### Calculated values of substitution energy, change in volume per atom and distance to the site's neighbours for copper-doped crystals

The table below lists the substitution energy, change in volume per atom and distance to the site's neighbours of 9 copper-doped crystals, as they were calculated with LDA in CP2K.

```
crystal     crystal structure                      defect  substitution energy (eV)  change in volume (%)  mean distance to neighbours (Å)
MoSe2                P6_3/mmc  Cu-doped, cell of 24 atoms                     4.374                  0.47                            2.503
AlAs              zinc blende  Cu-doped, cell of 32 atoms                     2.589                 −0.74                            2.357
MgSc2Se4             I4_1/amd  Cu-doped, cell of 28 atoms                     2.418                 −2.42                            2.398
CoNi3Si8                 Pmmm  Cu-doped, cell of 24 atoms                     2.017                  1.82                            2.360
NiSi2                fluorite  Cu-doped, cell of 24 atoms                     1.876                  1.74                            2.368
Sb                       R-3m  Cu-doped, cell of 32 atoms                     1.218                 −2.47                            2.847
Sn2TeS                   R-3m  Cu-doped, cell of 28 atoms                     0.981                 −1.78                            2.741
GeSb2Te2S2                R3m  Cu-doped, cell of 28 atoms                     0.922                 −2.15                            2.681
Ge6Te5S                    P1  Cu-doped, cell of 24 atoms                     0.516                 −3.10                            2.860
```

The substitution energy ranged from 0.516 eV for Cu-doped Ge6Te5S to 4.374 eV for Cu-doped MoSe2. As a tendency, the substitution energy decreased across the table as the distance to the site's neighbours increased. One exception was Cu-doped MoSe2: its distance to the site's neighbours was larger than that of Cu-doped CoNi3Si8 (2.503 Å against 2.360 Å), yet its substitution energy, 4.374 eV, was higher than the 2.017 eV of Cu-doped CoNi3Si8. The comparison of Cu-doped Sb with Cu-doped GeSb2Te2S2 gave one more exception. In spite of the larger distance to the site's neighbours of Cu-doped Sb, 2.847 Å compared with 2.681 Å, its substitution energy of 1.218 eV was higher than the 0.922 eV of Cu-doped GeSb2Te2S2. Splitting the table into the 3 crystals that contain sulfur and the rest gave mean values of the substitution energy of 0.806 eV and 2.415 eV, respectively. All defects were treated as neutral. Their energies were given for atoms exchanged with the pure elements.